For this report I calculated the Debye temperature, Poisson's ratio and Young's modulus of 8 crystals of space group P4/mmm with PBEsol, using Quantum ESPRESSO, and the results are collected in the table.

| crystal | elastic Debye temperature (K) | Poisson's ratio | Young's modulus (GPa) |
|---|---|---|---|
| ScTiN2 | 947.7 | 0.20 | 462.09 |
| ScHfN2 | 664.2 | 0.20 | 458.26 |
| ScZrN2 | 801.3 | 0.21 | 433.12 |
| TiRu2Si | 556.8 | 0.28 | 352.94 |
| YSc2InN4 | 670.5 | 0.22 | 317.19 |
| Al2Ir | 399.9 | 0.29 | 198.33 |
| Pb2SeS | 215.2 | 0.27 | 77.86 |
| Cs2HF | 161.4 | 0.27 | 23.59 |

For ScTiN2 0.20, ScZrN2 0.21, ScHfN2 0.20, where only one element changes down a group, I found that the Poisson's ratio neither increases nor decreases throughout. When I compared the Poisson's ratio with the Young's modulus, a higher Poisson's ratio was most of the time linked to a lower Young's modulus.

For Al2Ir and Cs2HF, the relation is reversed. The Poisson's ratio of Al2Ir is higher (0.29 against 0.27), but its Young's modulus is higher (198.33 GPa against 23.59 GPa). For the 4 crystals that contain scandium, I got a mean Poisson's ratio of 0.21, compared with 0.28 for all other crystals in the table.